## Calculated density and volume per atom for crystals that contain chlorine

The table below lists the density and volume per atom of 10 crystals that contain chlorine, calculated with r2SCAN+rVV10 in the unnamed code. The mean atomic mass needs no calculation of this kind, since it is fixed by the formula of each crystal.

```
crystal      structure  mean atomic mass (u)  density (g/cm³)  volume per atom (Å³)
CaClF         P6_3/mmc                    32             2.95                  17.8
H5C9SClO           P-1                    12             1.77                  10.8
SnHCl2          P2_1/c                    48             3.22                  24.6
MgCl2             R-3m                    32             2.38                  22.1
VCl2              C2/m                    41             3.20                  21.1
ZnCl2             R-3m                    45             3.60                  21.0
SnPbCl4         P4/nmm                    78             5.00                  25.9
CaMgCl4          P-3m1                    34             2.31                  24.7
H2SeC6S2Cl2        P-1                    22             2.36                  15.6
CoCl2             R-3m                    43             3.50                  20.5
```

- On the whole, the volume per atom follows the mean atomic mass. Where the mean atomic mass is higher, the volume per atom is usually larger too.
- Not every pair follows it, however. For ZnCl2 the mean atomic mass is 45 u and for CaMgCl4 it is 34 u, so ZnCl2 has the higher mean atomic mass, but its volume per atom of 21.0 Å³ is smaller than the 24.7 Å³ found for CaMgCl4.
- No crystal here exceeds SnPbCl4 in volume per atom, and none falls below H5C9SClO, whose value of 10.8 Å³ compares with 25.9 Å³ for SnPbCl4.